### Band gap and mean nearest-neighbour distance across crystals of space group I-4

This brief covers 11 crystals of space group I-4. Their band gap and mean nearest-neighbour distance, as listed in the table, were calculated with PBEsol in VASP.

```
crystal,band gap (eV),mean nearest-neighbour distance (Å)
VZn2BAs4,0.00,2.207
Al5AsP4,1.41,2.377
SrZrSnPbO6,3.33,2.174
InPS4,2.27,2.124
CdCu2SnSe4,0.00,2.445
Hg2GeSnP4,0.00,2.416
VAg4O4,0.00,1.953
Hf2TaAlO8,3.45,1.898
ZnCdSn2Sb4,0.00,2.703
ZnAu2SiSe4,0.00,2.400
Ge5SnPb4,0.00,2.695
```

Among the crystals listed, ZnCdSn2Sb4 has the largest mean nearest-neighbour distance (2.703 Å) and Hf2TaAlO8 the smallest (1.898 Å). As a rule, though not without exception, the crystals with a larger mean nearest-neighbour distance show a smaller band gap. Al5AsP4 and VAg4O4 run against this tendency. The mean nearest-neighbour distance of Al5AsP4 is larger (2.377 Å against 1.953 Å), yet its band gap is larger (1.41 eV against 0.00 eV). Al5AsP4 (mean nearest-neighbour distance 2.377 Å, band gap 1.41 eV) and ZnAu2SiSe4 (mean nearest-neighbour distance 2.400 Å, band gap 0.00 eV) are nearly matched in the first property and distinct in the second.